Calculated formation energy, mean nearest-neighbour distance and net spin moment per atom of crystals of space group P4/mmm

Using PBEsol as implemented in Quantum ESPRESSO, the formation energy, mean nearest-neighbour distance and net spin moment per atom were computed for 12 crystals of space group P4/mmm. The table summarizes these values.

| crystal | formation energy (eV/atom) | mean nearest-neighbour distance (Å) | net moment per atom (μB) |
|---|---|---|---|
| BaTi3O6 | -2.77 | 2.061 | 0.17 |
| ZrTi2PbO6 | -2.42 | 2.077 | 0.12 |
| TiTaPb2O6 | -2.29 | 2.133 | 0.06 |
| Ca3FeCu2O6 | -1.93 | 2.042 | 0.27 |
| BaSrRu2O6 | -1.86 | 2.128 | 0.35 |
| VCdSeO2 | -1.35 | 2.168 | 0.15 |
| SrMnCO2 | -1.04 | 2.060 | 0.27 |
| Al2CoAg | -0.34 | 2.539 | 0.13 |
| MnFePt6 | -0.26 | 2.721 | 1.09 |
| MnFeNi5Pt | -0.15 | 2.474 | 1.23 |
| FePd6Pt | -0.07 | 2.695 | 0.63 |
| Mn2FePd | 0.08 | 2.492 | 1.97 |

The values of formation energy span the interval between BaTi3O6, at -2.77 eV/atom, and Mn2FePd, at 0.08 eV/atom. Crystals with a larger net spin moment per atom tend to have a higher formation energy as well, although the relation is not strict. The comparison of Ca3FeCu2O6 with Al2CoAg runs against this pattern. Although Ca3FeCu2O6 has a larger net spin moment per atom (0.27 μB versus 0.13 μB), its formation energy of -1.93 eV/atom is lower than that of Al2CoAg (-0.34 eV/atom). The same kind of departure appears when BaTi3O6 is compared with TiTaPb2O6. At 0.17 μB, the net spin moment per atom of BaTi3O6 is larger than that of TiTaPb2O6, which is 0.06 μB, but the formation energy of BaTi3O6, at -2.77 eV/atom, is lower than the value of -2.29 eV/atom for TiTaPb2O6. If the table is divided into the 7 crystals that contain oxygen and the others, the mean formation energy of the two groups is -1.95 eV/atom and -0.15 eV/atom respectively.